The formation energy and minimum optical phonon frequency of 8 crystals of space group Cm that contain tellurium are given below. Each value is a calculated result. The calculations used PET-OMat-S+D3(BJ) in UPET.

| crystal | formation energy (eV/atom) | min. optical phonon at Γ (cm⁻¹) |
|---|---|---|
| Sc2BiSbTe2Se4 | -0.9404 | 46.0 |
| Sc2Sb2Te3S3 | -0.9217 | 44.4 |
| Ga3TlGe4Te4 | -0.1494 | 29.3 |
| Al8Te2Se3S3 | -0.6202 | 22.6 |
| Cd5HgTe3Se3 | -0.3748 | 19.7 |
| As4Te3S3 | -0.0766 | 14.1 |
| In2Bi2Te3Se3 | -0.2404 | -51.0 |
| Sb2As2Te3S3 | -0.1190 | -78.5 |

Crystals with a higher formation energy mostly have a lower minimum optical phonon frequency. This is a tendency, not a strict rule. Compare Ga3TlGe4Te4 with Cd5HgTe3Se3. The formation energy is higher for Ga3TlGe4Te4, at -0.1494 eV/atom against -0.3748 eV/atom. The minimum optical phonon frequency of Ga3TlGe4Te4, 29.3 cm⁻¹, is nevertheless higher than that of Cd5HgTe3Se3, 19.7 cm⁻¹. 3 crystals contain antimony. Their mean formation energy is -0.6604 eV/atom. The mean for the others is -0.2923 eV/atom. Of all crystals here, As4Te3S3 has the highest formation energy. Its value is -0.0766 eV/atom. The lowest formation energy is that of Sc2BiSbTe2Se4, at -0.9404 eV/atom.

The table lists imaginary phonon frequencies as negative numbers. Any imaginary frequency means the structure is unstable as given. Not all of these crystals are known to be makeable. Calculations like these cannot decide that. Some exist only on paper.